**Maximum atomic spin moment and change in volume per atom across point defects in crystals that contain platinum, calculated values**

Below are the maximum atomic spin moment and change in volume per atom for 19 point defects in crystals that contain platinum. All values come from PBEsol calculations that I ran in VASP.

| crystal | crystal structure | defect | max. spin moment of an atom (μB) | change in volume (%) |
|---|---|---|---|---|
| Ni2Pt | P-3m1 | 25% Ag, −3% biaxial strain in the (0001) plane | 0.717 | 5.112 |
| Ni3Pt | R-3m | 16.7% Pd | 0.773 | 4.157 |
| FeCo3Ni3Pt | Pmm2 | 16.7% Ir | 2.721 | 2.503 |
| MnFe2Ni5Pt4 | P4mm | 10% Au | 3.461 | 2.392 |
| Fe6CoPt | P4/mmm | Au-doped, cell of 32 atoms | 2.705 | 2.050 |
| CoCuPt | P3m1 | 25% Ru | 1.750 | 1.913 |
| LiTiFePt | F-43m | Sc-doped, cell of 32 atoms | 1.009 | 1.753 |
| MnFePt6 | P4/mmm | 16.7% Ag | 3.839 | 1.584 |
| FeNi5Pt2 | P4/mmm | 5% Pd | 2.920 | 1.203 |
| CoNiPt2 | Pmmm | 25% Al | 1.908 | 1.138 |
| CoPt | R-3m | 12.5% Zn | 1.841 | 0.883 |
| Fe3Pt | Cu3Au type | 8.33% Mn | 2.910 | 0.779 |
| Co5PdPt4 | P4/mmm | 12.5% Au | 1.852 | 0.721 |
| Cu2AgPt | Pmm2 | 6.25% Mn | 3.640 | 0.464 |
| Fe2Ni3Pt3 | Pmm2 | 16.7% Pd | 3.040 | -0.312 |
| Co3Cu3Pt2 | P4mm | 25% Ir | 1.749 | -0.346 |
| Fe3Ni5Pt4 | Pmmm | 12.5% Zn | 3.026 | -0.697 |
| Fe4CoNiPt2 | Amm2 | 25% Ga | 2.485 | -1.899 |
| Pt | fcc | 12.5% Ni | 0.907 | -3.176 |

I find the largest maximum atomic spin moment for MnFePt6 with 16.7% Ag, 3.839 μB, and the smallest maximum atomic spin moment for Ni2Pt with 25% Ag, 0.717 μB. Comparing change in volume per atom with maximum atomic spin moment across these crystals gives no recognisable trend. Crystals that contain iron (10 of them) average 2.812 μB in maximum atomic spin moment, while the remaining ones average 1.682 μB.